For 6 crystals of space group I4/mmm, the minimum direct gaps listed in the table are results of calculations carried out with GPAW at the PBEsol level. The crystal structures used here had previously been relaxed with PBE. Only the mean atomic mass is independent of the calculations, being determined by the formula alone.

```
crystal   mean atomic mass (u)  minimum direct gap (eV)
Sr4Sb2O                     87                      1.1
K2HgO2                      62                      2.1
BaAg2Se2                   102                      0.6
Ca4Sb2O                     60                      1.2
Ba4Sb2O                    116                      0.6
Ba2ZrS4                     71                      0.7
```

The minimum direct gap drops at each step through Ca4Sb2O 1.2 eV, Sr4Sb2O 1.1 eV, Ba4Sb2O 0.6 eV, a series in which only one element moves down its group. On the whole, the minimum direct gap and the mean atomic mass move in opposite directions: where the minimum direct gap is larger, the mean atomic mass is usually lower. A counterexample is provided by Sr4Sb2O, whose minimum direct gap is larger than that of Ba2ZrS4 (1.1 eV against 0.7 eV) while its mean atomic mass is higher (87 u against 71 u).